## Comparing point defects in crystals that contain cobalt by distance to the site's neighbours and change in volume per atom

For 12 point defects in crystals that contain cobalt we calculated the distance to the site's neighbours and change in volume per atom with PBEsol in VASP, and the results are in the table below.

| crystal | crystal structure | defect | mean distance to neighbours (Å) | change in volume (%) |
|---|---|---|---|---|
| CoB | Pnma | 6.25% Fe | 2.08 | 0.116 |
| Al2CoRu | Heusler | Ge-doped, cell of 32 atoms | 2.49 | -0.015 |
| Hf2CoAuSn2 | R3m | Ni-doped, cell of 24 atoms | 2.64 | 0.208 |
| Fe2CoNi2 | I4mm | 10% Al | 2.52 | 0.507 |
| CoMoSi | half-Heusler | Pt-doped, cell of 24 atoms | 2.53 | 2.540 |
| FeCoNiPd | Pmmm | 12.5% Cu | 2.58 | 0.262 |
| VCoNiSi3 | R3m | 14.3% Ru | 2.40 | 1.496 |
| ZnCoO3 | R-3 | Ni-doped, cell of 40 atoms | 1.93 | -1.314 |
| Co3NiSi4 | R3 | 25% Al | 2.55 | 2.220 |
| Co2Pt3Ir | P-3m1 | 16.7% Pd | 2.68 | -0.365 |
| MnFeCo3Ni3 | P4mm | 8.33% Ir | 2.51 | 1.346 |
| FeCo2Ni | P4/mmm | 25% Al | 2.49 | 0.427 |

- The largest distance to the site's neighbours in the table belongs to Co2Pt3Ir with 16.7% Pd (2.68 Å), the smallest distance to the site's neighbours to Ni-doped ZnCoO3 (1.93 Å).
- For these crystals, knowing the distance to the site's neighbours tells you little about the change in volume per atom.
- Fe2CoNi2 with 10% Al and Co3NiSi4 with 25% Al have nearly the same distance to the site's neighbours (2.52 Å and 2.55 Å), but clearly different changes in volume per atom (0.507 % and 2.220 %).